Volume per atom, lattice parameter c and minimum direct gap of crystals of space group I4_1/a that contain oxygen

Below are volume per atom, lattice parameter c and minimum direct gap for 14 crystals of space group I4_1/a that contain oxygen. These are calculated values, obtained with PBE in GPAW. Mean atomic mass comes from the chemical formula, not from the calculations.

| crystal | volume per atom (Å³) | c (Å) | mean atomic mass (u) | minimum direct gap (eV) |
|---|---|---|---|---|
| ZrHfO4 | 11.4 | 10.49 | 55.62 | 4.4 |
| ZrSiO4 | 10.1 | 10.60 | 30.55 | 4.3 |
| ZrGeO4 | 10.7 | 10.68 | 37.98 | 3.8 |
| SnSiO4 | 10.1 | 10.96 | 35.13 | 1.9 |
| YVO4 | 12.0 | 11.28 | 33.97 | 2.7 |
| AgReO4 | 15.0 | 11.57 | 59.68 | 2.5 |
| CaMoO4 | 13.4 | 11.58 | 33.34 | 3.4 |
| BiVO4 | 13.1 | 11.76 | 53.99 | 2.2 |
| NaReO4 | 14.9 | 11.81 | 45.53 | 3.8 |
| CaSeO4 | 13.0 | 11.91 | 30.51 | 3.4 |
| SrWO4 | 15.2 | 12.13 | 55.91 | 4.4 |
| SrMoO4 | 15.2 | 12.21 | 41.26 | 3.6 |
| BaWO4 | 17.4 | 12.90 | 64.19 | 4.6 |
| RbReO4 | 20.2 | 13.49 | 55.95 | 4.3 |

In most cases, the crystal with the larger volume per atom also has the larger lattice parameter c. An exception: AgReO4 has a larger volume per atom than CaSeO4 (15.0 Å³ against 13.0 Å³), yet its lattice parameter c of 11.57 Å is smaller than the 11.91 Å of CaSeO4. PBE usually gives volumes slightly larger than measured, and so densities slightly too low.